Crystals of four elements: calculated maximum atomic spin moments

Using VASP 6.6.1 with rSCAN, we obtained the maximum atomic spin moments of 9 crystals of four elements, listed below. Structural relaxation was done separately, with PBE. Unlike the other columns, the mean atomic mass follows from the composition.

```
crystal	mean atomic mass (u)	max. spin moment of an atom (μB)
LaTi2BiO6 (P4/mmm)	54	0.4
SrCaMn2Bi4 (P4mm)	134	4.2
K2NaCrF6 (Fm-3m)	27	2.8
LiTiPbH6 (F-43m)	30	0.5
ZrFe3Mo3Ge6 (Cmm2)	76	2.6
CrCoCl2F2 (Cmmm)	37	3.4
MnCu2SnS4 (I-42m)	54	4.3
Zr3CoPd2Ge3 (Amm2)	85	1.3
RbKCo2F6 (Fm-3m)	36	2.7
```

In this table, the mean atomic mass and the maximum atomic spin moment show no clear relation. The maximum atomic spin moment is largest for MnCu2SnS4 (4.3 μB) and smallest for LaTi2BiO6 (0.4 μB).